Listed here are 6 crystals of space group P-3m1 that contain sulfur and their effective hole mass, elastic constant C44 and elastic constant C33, each value calculated by VASP with PBE.

| crystal | hole mass (mₑ) | C44 (GPa) | C33 (GPa) |
|---|---|---|---|
| MgPb2Se2S | 0.193 | 35.9 | 86.1 |
| MgCd2Se2S | 0.400 | 32.2 | 108.5 |
| CdPb2S3 | 0.489 | 26.1 | 87.6 |
| BaNa2S2 | 0.994 | 23.3 | 55.1 |
| ScGaAu2S4 | 0.648 | 9.3 | 260.0 |
| AlInCu2S4 | 0.782 | 5.5 | 239.1 |

Crystals with a higher elastic constant C44 mostly have a smaller effective hole mass, with some exceptions. Compare BaNa2S2 and ScGaAu2S4. BaNa2S2 has a higher elastic constant C44 (23.3 GPa vs 9.3 GPa), but its effective hole mass is larger: 0.994 mₑ vs 0.648 mₑ.